### Computed c-axis Drude plasma energy, Fermi velocity, basal-plane product of resistivity and mean free path and volume per atom for crystals that contain nitrogen

Below are the c-axis Drude plasma energy, Fermi velocity, basal-plane product of resistivity and mean free path and volume per atom for 18 crystals that contain nitrogen. I computed every value with PBEsol in VASP.

| crystal | c-axis Drude plasma energy (eV) | mean Fermi velocity (×10⁵ m/s) | basal-plane product of resistivity and mean free path (×10⁻¹⁶ Ω m²) | volume per atom (Å³) |
|---|---|---|---|---|
| NbAlCN (P3m1) | 2.70 | 2.32 | 11.6 | 12.4 |
| NbAlN2 (P3m1) | 3.13 | 3.10 | 16.9 | 11.9 |
| ZrNbN (P3m1) | 3.15 | 3.30 | 30.2 | 14.6 |
| ScVN2 (R-3m) | 3.36 | 3.48 | 9.7 | 9.6 |
| TiTaN (P3m1) | 3.57 | 3.76 | 25.1 | 12.6 |
| NbWCN (P3m1) | 1.72 | 3.92 | 37.0 | 10.5 |
| AlWCN (P3m1) | 3.06 | 4.01 | 21.8 | 11.8 |
| TiWN (R3m) | 4.71 | 4.04 | 10.4 | 11.9 |
| TiVCN (R3m) | 4.16 | 4.37 | 8.1 | 9.1 |
| AlInSbN (R3m) | 2.24 | 4.60 | 26.9 | 21.4 |
| HfTiN2 (R3m) | 4.47 | 4.79 | 13.0 | 13.1 |
| HfTaN2 (R3m) | 5.44 | 5.18 | 11.7 | 13.7 |
| ScTiN2 (R-3m) | 5.83 | 5.94 | 9.9 | 10.1 |
| ZrWN (P3m1) | 5.34 | 6.28 | 13.7 | 13.7 |
| TiNbCN (R3m) | 5.19 | 6.41 | 7.2 | 10.2 |
| ZrTiCN (R3m) | 6.26 | 6.68 | 10.0 | 11.0 |
| TaNbCN (R3m) | 4.71 | 7.87 | 6.8 | 10.8 |
| ScZrN2 (R-3m) | 6.45 | 8.15 | 10.3 | 11.5 |

The basal-plane product of resistivity and mean free path and the volume per atom tend to rise together in this table, although a few rows break the pattern. NbWCN and HfTaN2 do not fit the trend: basal-plane product of resistivity and mean free path 37.0 ×10⁻¹⁶ Ω m² against 11.7 ×10⁻¹⁶ Ω m², yet volume per atom 10.5 Å³ against 13.7 Å³, so the volume per atom of NbWCN is smaller.